Minimum optical phonon frequency and longitudinal speed of sound across crystals of space group Amm2

The table below lists 11 crystals of space group Amm2 with their minimum optical phonon frequency and longitudinal speed of sound, all of them calculated with SevenNet-l3i5 in SevenNet 0.13.0.

```
crystal	min. optical phonon at Γ (cm⁻¹)	longitudinal speed of sound (km/s)
MnCoB2	190.1	7.94
Y2AlFe2Sb	102.2	4.88
V3Mn3Sn2	80.6	5.03
K2TaBiO6	76.8	5.22
Y2V2AlSb	76.1	4.97
Ga4SbP3	63.1	4.85
Ni4CuAuSn2	57.0	4.10
Co2NiPt	45.3	4.85
TiSnPb2O6	42.9	3.66
Zn3GaNi3Sb	41.9	4.30
Cu4AgAu3Sn4	24.4	3.23
```

If you run down the column, MnCoB2 has the highest longitudinal speed of sound at 7.94 km/s, and Cu4AgAu3Sn4 has the lowest at 3.23 km/s. There is a tendency here: where the longitudinal speed of sound is higher, the minimum optical phonon frequency is usually higher too. The tendency does not hold for every pair. K2TaBiO6 has the higher longitudinal speed of sound (5.22 km/s against 4.88 km/s for Y2AlFe2Sb), yet its minimum optical phonon frequency of 76.8 cm⁻¹ is lower than that of Y2AlFe2Sb, at 102.2 cm⁻¹.